Calculations with PBEsol in CP2K gave the formation energy, band gap and mean nearest-neighbour distance of 13 crystals of space group I4/mcm. These values are collected in the table. The mean atomic mass comes from the formula alone. No calculation is needed for it.

| crystal | formation energy (eV/atom) | band gap (eV) | mean nearest-neighbour distance (Å) | mean atomic mass (u) |
|---|---|---|---|---|
| KHCl2 | −1.3993 | 5.4 | 1.980 | 28 |
| SrHfO3 | −3.5398 | 4.0 | 2.172 | 63 |
| KSn2Br5 | −1.2234 | 2.2 | 2.976 | 85 |
| AlBiO3 | −2.0273 | 1.3 | 2.031 | 57 |
| CaB2C2 | −0.3518 | 0.4 | 1.766 | 17 |
| GaInO3 | −1.4836 | 0.4 | 2.001 | 47 |
| LiInTe2 | −0.4652 | 0.3 | 2.980 | 94 |
| SrPbO3 | −1.7235 | 0.2 | 2.282 | 69 |
| GaInSe3 | −0.0807 | 0.0 | 2.628 | 84 |
| GaInS3 | −0.2404 | 0.0 | 2.456 | 56 |
| RuSn2 | −0.0243 | 0.0 | 2.823 | 113 |
| PbB2C2 | 0.3945 | 0.0 | 1.827 | 51 |
| Al5Rh | −0.4293 | 0.0 | 2.568 | 40 |

Crystals with a higher formation energy mostly have a smaller band gap. KHCl2 and AlBiO3 break the tendency. With −1.3993 eV/atom, the formation energy of KHCl2 is higher than the −2.0273 eV/atom of AlBiO3. Its band gap, 5.4 eV, is larger than the 1.3 eV of AlBiO3.